# Crystals of three elements: minimum direct gaps

The table lists the minimum direct gaps of 17 crystals of three elements, calculated with PBE+D3 in ABINIT 10.8.3. A relaxation with PBEsol provides the crystal structures used here. The formula alone fixes the mean atomic mass, so it is not a calculated result.

```json
[
  {"crystal": "CdHgS2 (P6_3mc)", "mean atomic mass (u)": 94.3, "minimum direct gap (eV)": 0.2},
  {"crystal": "Sn5PbC6 (P3m1)", "mean atomic mass (u)": 72.7, "minimum direct gap (eV)": 0.4},
  {"crystal": "InAlSb2 (Pmc2_1)", "mean atomic mass (u)": 96.3, "minimum direct gap (eV)": 0.6},
  {"crystal": "ZnSnO3 (C2/m)", "mean atomic mass (u)": 46.4, "minimum direct gap (eV)": 0.9},
  {"crystal": "Si5PbC6 (P3m1)", "mean atomic mass (u)": 35.0, "minimum direct gap (eV)": 1.0},
  {"crystal": "Rb5NaSe3 (P-62m)", "mean atomic mass (u)": 76.4, "minimum direct gap (eV)": 1.1},
  {"crystal": "K5NaSe3 (P-62m)", "mean atomic mass (u)": 50.6, "minimum direct gap (eV)": 1.2},
  {"crystal": "Cs5NaSe3 (P-62m)", "mean atomic mass (u)": 102.7, "minimum direct gap (eV)": 1.2},
  {"crystal": "CsPbI3 (cubic perovskite)", "mean atomic mass (u)": 144.2, "minimum direct gap (eV)": 1.3},
  {"crystal": "BaMg2Sb2 (P-3m1)", "mean atomic mass (u)": 85.9, "minimum direct gap (eV)": 1.5},
  {"crystal": "CsPbBr3 (cubic perovskite)", "mean atomic mass (u)": 116.0, "minimum direct gap (eV)": 1.5},
  {"crystal": "GaIn3O6 (R3)", "mean atomic mass (u)": 51.0, "minimum direct gap (eV)": 1.5},
  {"crystal": "Al5As4P (R3m)", "mean atomic mass (u)": 46.6, "minimum direct gap (eV)": 2.0},
  {"crystal": "PbBrF (P4/nmm)", "mean atomic mass (u)": 102.0, "minimum direct gap (eV)": 2.6},
  {"crystal": "Mg5CdO6 (C2/m)", "mean atomic mass (u)": 27.5, "minimum direct gap (eV)": 3.0},
  {"crystal": "BaBrF (P4/nmm)", "mean atomic mass (u)": 78.7, "minimum direct gap (eV)": 4.8},
  {"crystal": "SrBrF (P4/nmm)", "mean atomic mass (u)": 62.2, "minimum direct gap (eV)": 5.2}
]
```

Knowing the minimum direct gap tells us little about the mean atomic mass here.